# Table of formation energy, density and volume per atom for crystals that contain iridium

The table covers 9 crystals that contain iridium. Their formation energy, density and volume per atom were not measured but calculated, using PBEsol as implemented in VASP.

```json
[
  {"crystal": "NiIr3", "structure": "Cu3Au type", "formation energy (eV/atom)": 0.10, "density (g/cm³)": 19.75, "volume per atom (Å³)": 13.36},
  {"crystal": "Ir5B4", "structure": "P6_3/mmc", "formation energy (eV/atom)": -0.19, "density (g/cm³)": 16.82, "volume per atom (Å³)": 11.02},
  {"crystal": "PtIrRuMo3", "structure": "Amm2", "formation energy (eV/atom)": -0.15, "density (g/cm³)": 14.72, "volume per atom (Å³)": 14.60},
  {"crystal": "Y2MnIrPb2", "structure": "P-4m2", "formation energy (eV/atom)": -0.31, "density (g/cm³)": 10.19, "volume per atom (Å³)": 22.79},
  {"crystal": "Al5Ni2Pt2Ir", "structure": "Cm", "formation energy (eV/atom)": -0.77, "density (g/cm³)": 9.67, "volume per atom (Å³)": 14.33},
  {"crystal": "Al2CuIr", "structure": "P-6m2", "formation energy (eV/atom)": -0.36, "density (g/cm³)": 9.31, "volume per atom (Å³)": 13.82},
  {"crystal": "NbIr2RuO8", "structure": "Cmmm", "formation energy (eV/atom)": -1.43, "density (g/cm³)": 9.00, "volume per atom (Å³)": 10.86},
  {"crystal": "Co2Pd2IrSi5", "structure": "P4mm", "formation energy (eV/atom)": -0.41, "density (g/cm³)": 8.94, "volume per atom (Å³)": 12.32},
  {"crystal": "Ti3IrSi4", "structure": "Pm", "formation energy (eV/atom)": -0.71, "density (g/cm³)": 6.58, "volume per atom (Å³)": 14.14}
]
```

A higher density tended to go with a higher formation energy in this table. Not every pair followed it. Al5Ni2Pt2Ir had a higher density than Co2Pd2IrSi5 (9.67 g/cm³ against 8.94 g/cm³), but a formation energy of −0.77 eV/atom, which was lower than the −0.41 eV/atom of Co2Pd2IrSi5. Another exception was found for NbIr2RuO8, which had a higher density than Ti3IrSi4 (9.00 g/cm³ and 6.58 g/cm³) but a formation energy that was lower (−1.43 eV/atom and −0.71 eV/atom). The density was about the same for NbIr2RuO8 (9.00 g/cm³) and Co2Pd2IrSi5 (8.94 g/cm³), while the formation energy was not: −1.43 eV/atom for NbIr2RuO8, −0.41 eV/atom for Co2Pd2IrSi5.